The following table gives the densities of states near the Fermi level of 6 crystals that contain niobium, as calculated with MS2 in VASP. These calculations were performed on structures relaxed in advance with PBE+D3(BJ). The column for the mean atomic mass was determined by the formula of each compound, not by the calculations.

| crystal | mean atomic mass (u) | DOS within 0.2 eV of the Fermi level (states/eV per atom) |
|---|---|---|
| ScNbP2Cl2 (P-6m2) | 45.1 | 0.560 |
| ScNbSb2Cl2 (P-6m2) | 75.4 | 0.728 |
| ScNbAs2Cl2 (P-6m2) | 59.8 | 0.627 |
| NbSbS4 (P-6m2) | 57.2 | 0.629 |
| NbPtS4 (C2/m) | 69.4 | 0.611 |
| NbMoS4 (P-6m2) | 52.8 | 0.417 |

A tendency was apparent for the density of states near the Fermi level to be higher in crystals whose mean atomic mass was higher. This did not hold for NbPtS4 and NbSbS4. The mean atomic mass of NbPtS4, 69.4 u, exceeded that of NbSbS4, 57.2 u, but the density of states near the Fermi level of NbPtS4 was lower, at 0.611 states/eV per atom against 0.629 states/eV per atom.